Using CP2K 2026.2 with rev-vdW-DF2, we calculated the band gaps of 7 crystals that contain gallium. Here are the numbers. Before these calculations, all structures were relaxed with rVV10. The mean atomic mass needs no calculation of this kind, since the formula fixes it.

```
crystal,structure,mean atomic mass (u),band gap (eV)
GaN,P6_3/mmc,41.87,1.2
GaP,P6_3/mmc,50.35,0.5
Ga2PI,P3m1,74.33,0.4
Ga2AsI,P3m1,85.32,0.2
GaAs,P6_3/mmc,72.32,0.0
Ga2SbI,P3m1,97.03,0.0
Ga2BiI,P3m1,118.83,0.0
```

Broadly speaking, the crystals whose mean atomic mass is higher are the ones whose band gap is smaller. One exception is Ga2AsI compared with GaAs: Ga2AsI has the higher mean atomic mass of the two (85.32 u against 72.32 u), yet its band gap is larger (0.2 eV against 0.0 eV). On average, the band gap is 0.2 eV for the 4 crystals that contain iodine and 0.6 eV for all others.